We calculate the band gaps of 15 crystals that contain aluminium. We use LDA and run the calculations in GPAW 26.7.0. The table below shows the results. The geometries are those relaxed with r2SCAN, not with the method used for the values. The formula fixes the mean atomic mass. The calculations do not produce it.

| crystal | mean atomic mass (u) | band gap (eV) |
|---|---|---|
| AlN (wurtzite) | 20 | 4.3 |
| ZnAl4CdO8 (F-43m) | 30 | 3.2 |
| Y2Sc2AlN5 (C2/m) | 36 | 0.2 |
| BaZrAl2O6 (I-42m) | 38 | 2.9 |
| TaNbAl2O8 (Cm) | 38 | 3.6 |
| LaAlO3 (P3m1) | 43 | 2.1 |
| ZrAl2PbO6 (P4/mmm) | 45 | 1.7 |
| Zn2AlIn3O8 (R-3m) | 45 | 1.6 |
| AlAs (Pa-3) | 51 | 0.3 |
| Mn6AlNi (Pm-3) | 52 | 0.0 |
| Al3In3As2N4 (P3m1) | 53 | 0.0 |
| AlCo2SiGe2 (P-4m2) | 53 | 0.0 |
| Ga3AlAs4 (P3m1) | 67 | 0.5 |
| Al2Ga3InAs6 (P3m1) | 69 | 0.2 |
| AlIn6As5P2 (Cm) | 82 | 0.0 |

As a rule, a higher mean atomic mass comes with a smaller band gap. The rule is a tendency, not a law. An exception is ZrAl2PbO6 against Y2Sc2AlN5: ZrAl2PbO6 has the higher mean atomic mass of the two (45 u against 36 u), yet its band gap of 1.7 eV is larger than that of Y2Sc2AlN5 (0.2 eV).

We see the same break with Ga3AlAs4 and Mn6AlNi. For Ga3AlAs4, the mean atomic mass is 67 u and the band gap is 0.5 eV. For Mn6AlNi, the mean atomic mass is 52 u and the band gap is 0.0 eV. So Ga3AlAs4 has the higher mean atomic mass, yet its band gap is larger. The 6 crystals that contain oxygen have a mean band gap of 2.5 eV. The others have a mean of 0.6 eV.